## The electron–phonon coupling constant and formation energy of crystals of space group P4/mmm

What follows is a table of 10 crystals of space group P4/mmm together with their electron–phonon coupling constant and formation energy. The values are not measured but calculated, using PBEsol as implemented in the unnamed code.

| crystal | electron–phonon coupling λ | formation energy (eV/atom) |
|---|---|---|
| Al2Ir | 0.482 | −0.629 |
| In2Ir | 0.226 | −0.105 |
| In4NiAu | 0.284 | −0.198 |
| TiMo3 | 0.376 | −0.125 |
| In4NiCu | 0.259 | −0.096 |
| Nb3AlRu2 | 0.755 | −0.201 |
| TaCo2Rh | 0.198 | −0.369 |
| TiMo7 | 0.295 | −0.099 |
| In4NiAg | 0.299 | −0.092 |
| TaMo3 | 0.259 | −0.125 |

The electron–phonon coupling constants range from 0.198 for TaCo2Rh up to 0.755 for Nb3AlRu2. The formation energy and the electron–phonon coupling constant of these crystals do not appear to be related in any clear way. The series In4NiCu 0.259, In4NiAg 0.299, In4NiAu 0.284 differs only in one element, taken from successively lower rows of the same group, yet the electron–phonon coupling constant follows no steady course. In4NiAu, with a formation energy of −0.198 eV/atom, and Nb3AlRu2, with −0.201 eV/atom, are hardly to be told apart by this measure, but their electron–phonon coupling constants, 0.284 and 0.755, are clearly different.